The table lists volume per atom and density for 9 crystals of two elements, calculated with rSCAN in GPAW.

<table>
<tr><th>crystal</th><th>structure</th><th>volume per atom (Å³)</th><th>density (g/cm³)</th></tr>
<tr><td>ZnO</td><td>CsCl type</td><td>9.245</td><td>7.31</td></tr>
<tr><td>CdO</td><td>zinc blende</td><td>16.238</td><td>6.57</td></tr>
<tr><td>SnS</td><td>rock salt</td><td>24.486</td><td>5.11</td></tr>
<tr><td>BeTe</td><td>zinc blende</td><td>22.574</td><td>5.02</td></tr>
<tr><td>ZnAl</td><td>Fd-3m</td><td>15.906</td><td>4.82</td></tr>
<tr><td>SiGe</td><td>P-6m2</td><td>21.389</td><td>3.91</td></tr>
<tr><td>YF3</td><td>ReO3 type</td><td>20.433</td><td>2.96</td></tr>
<tr><td>Si7C</td><td>P-43m</td><td>17.273</td><td>2.51</td></tr>
<tr><td>MgAl</td><td>Fd-3m</td><td>18.969</td><td>2.24</td></tr>
</table>

The density is highest for ZnO, at 7.31 g/cm³, and lowest for MgAl, at 2.24 g/cm³. In this table, volume per atom and density show no clear relation. The density follows from the mean atomic mass over the volume per atom, times 1.6605 to convert from u/Å³ to g/cm³.